We calculated the net spin moments per atom of 14 crystals of three elements with r2SCAN+rVV10, using VASP 6.6.1. The table collects the results. The geometries come from an earlier relaxation with PBE, not from the method used for the values. Mean atomic mass comes straight from the formula, not from the calculations.

```
crystal    structure  mean atomic mass (u)  net moment per atom (μB)
SrFe4Sb12       Im-3                104.24                     0.117
CoAg2Sb      Heusler                 99.11                     0.506
TaFeSe4         Cmmm                 92.11                     0.585
MnCdSe2         P3m1                 81.32                     1.250
CrPtO2          C2/m                 69.77                     0.000
TaCrN2           P-6                 65.24                     0.332
BaMnO2          R-3m                 56.07                     1.250
La2MnAl8      P4/mmm                 49.87                     0.220
Sr2MnO4       I4/mmm                 42.02                     0.000
InFe3O6           R3                 37.83                     0.500
CaRuO3        I4/mcm                 37.83                     0.400
YMn2O4        I4_1/a                 37.54                     1.000
FeCoB2        Pmn2_1                 34.10                     0.313
Mg7CuO8         P2/m                 22.60                     0.062
```

Knowing the mean atomic mass of a crystal in this table tells us little about its net spin moment per atom.